## Results for antimony-doped crystals that contain sulfur: distance to the site's neighbours and change in volume per atom

Calculations with rVV10 in the unnamed code were carried out for 10 antimony-doped crystals that contain sulfur, and the resulting distance to the site's neighbours and change in volume per atom are collected below.

```
crystal       crystal structure                      defect  mean distance to neighbours (Å)  change in volume (%)
ZrWTe2S2                  P-6m2  Sb-doped, cell of 24 atoms                           2.8148                -0.564
Bi2Te2S                    R-3m  Sb-doped, cell of 35 atoms                           3.0439                -0.540
Bi3Te2S                   P-3m1  Sb-doped, cell of 36 atoms                           3.1614                -0.398
W2Mo2Te5Se2S                 Cm  Sb-doped, cell of 24 atoms                           2.8125                -0.096
PtS2                  CdI2 type  Sb-doped, cell of 27 atoms                           2.6825                 0.967
GaInSeS                   P-6m2  Sb-doped, cell of 32 atoms                           2.6173                 1.392
SiS2                       Ibam  Sb-doped, cell of 36 atoms                           2.5398                 2.234
NbSnSeS3                     Cm  Sb-doped, cell of 36 atoms                           2.4985                 2.923
TaS2                       R-3m  Sb-doped, cell of 24 atoms                           2.6208                 4.054
MoS2                   P6_3/mmc  Sb-doped, cell of 24 atoms                           2.5729                 4.127
```

On the whole, the change in volume per atom is smaller where the distance to the site's neighbours is larger, although the tendency is not strict. An exception is seen for Sb-doped Bi3Te2S and Sb-doped ZrWTe2S2: Sb-doped Bi3Te2S has the larger distance to the site's neighbours of the two (3.1614 Å against 2.8148 Å), yet its change in volume per atom is larger (-0.398 % against -0.564 %).